For 7 crystals that contain strontium, the table gives the band gaps that GPAW yields at the HSE06@PBE level. Before these calculations, we relax the crystal structures with PBEsol. The mean atomic mass does not come from the calculations but follows from the formula.

```
crystal            structure  mean atomic mass (u)  band gap (eV)
BaSrCd4As4              C2/m                    97          0.849
Sr3AsN                 Pm-3m                    70          1.440
Sr2ZnN2               I4/mmm                    54          1.750
SrSnO3      cubic perovskite                    51          3.179
SrNb2O6               P4/mmm                    41          3.446
BaSrZrPbO6             F-43m                    62          4.200
SrCa3F8                Pm-3m                    30          9.321
```

- Crystals with a larger band gap mostly have a lower mean atomic mass.
- One exception involves BaSrZrPbO6 and SrSnO3. The band gap of BaSrZrPbO6 is larger (4.200 eV against 3.179 eV), but its mean atomic mass is higher (62 u against 51 u).
- Of all entries, SrCa3F8 has the largest band gap, at 9.321 eV, and BaSrCd4As4 has the smallest, at 0.849 eV.